**Table of elastic constant C12, Young's modulus and density for crystals of space group F-43m that contain germanium**

The table below gives the elastic constant C12, Young's modulus and density of 7 crystals of space group F-43m that contain germanium, which I calculated with r2SCAN in VASP.

| crystal | C12 (GPa) | Young's modulus (GPa) | density (g/cm³) |
|---|---|---|---|
| GeSnO4 | 96.5 | 58.93 | 2.9 |
| TiGeO4 | 101.6 | 63.49 | 2.2 |
| SiGeO4 | 129.1 | 115.97 | 2.4 |
| ZrMnIrGe | 149.3 | 228.30 | 11.5 |
| HfMnIrGe | 155.0 | 245.38 | 14.2 |
| TiMnIrGe | 161.4 | 303.22 | 11.4 |
| MnCoRhGe | 161.5 | 209.71 | 9.4 |

Crystals with a higher Young's modulus mostly have a higher density as well. The tendency does not hold for TiGeO4 and GeSnO4. Although TiGeO4 has the higher Young's modulus, 63.49 GPa compared with 58.93 GPa, its density of 2.2 g/cm³ is lower than the 2.9 g/cm³ of GeSnO4. Averaged over the 3 crystals that contain oxygen, the density is 2.5 g/cm³. For the rest it is 11.6 g/cm³.